I calculated the band gap, effective hole mass and effective electron mass of 6 crystals of space group R3m with LAK, using VASP, and collect the results in the table below. All calculations start from structures that I relaxed previously with PBE. The mean atomic mass column requires no calculation, as it is determined by the formula of each crystal.

\begin{tabular}{lrrrr}
\hline
crystal & band gap (eV) & hole mass (mₑ) & electron mass (mₑ) & mean atomic mass (u) \\
\hline
Ga4InN5 & 1.20 & 0.5 & 0.148 & 46.4 \\
Mg2Zn5CdS8 & 2.64 & 0.7 & 0.237 & 46.5 \\
ZnPbTeSe & 0.94 & 0.4 & 0.456 & 119.8 \\
HfTiPb2O6 & 3.18 & 0.7 & 1.458 & 73.7 \\
Al3Ga2AsP4 & 1.87 & 0.3 & 0.388 & 41.9 \\
Sc4InN5 & 2.44 & 0.7 & 0.383 & 36.5 \\
\hline
\end{tabular}

I observe a general tendency for the band gap to be larger in crystals whose effective hole mass is larger, with some exceptions. This does not hold for Ga4InN5 and Al3Ga2AsP4. Although Ga4InN5 has the larger effective hole mass (0.5 mₑ against 0.3 mₑ), its band gap (1.20 eV) is smaller than that of Al3Ga2AsP4 (1.87 eV). At 3.18 eV, the band gap of HfTiPb2O6 is the largest in the table. The smallest band gap, 0.94 eV, belongs to ZnPbTeSe.